**Work function and density of states near the Fermi level for films with (101) faces**

The work function and density of states near the Fermi level of 7 films with (101) faces in this table come from r2SCAN+rVV10 calculations in VASP. Before these calculations, each structure was relaxed with PBEsol.

| crystal | crystal structure | film | work function (eV) | DOS within 0.2 eV of the Fermi level (states/eV per atom) |
|---|---|---|---|---|
| Fe2B(101) | I4/mcm | 8.0 Å | 4.26 | 0.4 |
| SrNi2Ge2(101) | I4/mmm | 11.5 Å | 4.52 | 0.6 |
| CoSn2(101) | I4/mcm | 6.1 Å | 4.41 | 0.6 |
| LaRu2P2(101) | I4/mmm | 11.3 Å | 4.74 | 0.7 |
| TlNi2Se2(101) | I4/mmm | 11.0 Å | 4.97 | 0.8 |
| TlNi2SeS(101) | – | 7 Å, Se at the surface | 4.52 | 0.9 |
| NiRu(101) | P4/mmm | 10.5 Å | 5.22 | 1.3 |

Where the density of states near the Fermi level is higher, the work function is usually larger too. Compare TlNi2SeS(101) and LaRu2P2(101): the density of states near the Fermi level is higher for TlNi2SeS(101) (0.9 states/eV per atom, against 0.7 states/eV per atom), but the work function is smaller (4.52 eV, against 4.74 eV).

The density of states near the Fermi level is highest for NiRu(101), at 1.3 states/eV per atom, and lowest for Fe2B(101), at 0.4 states/eV per atom. Split by whether they contain nickel, the crystals give mean density of states near the Fermi level values of 0.9 states/eV per atom (4 crystals) and 0.6 states/eV per atom (the rest).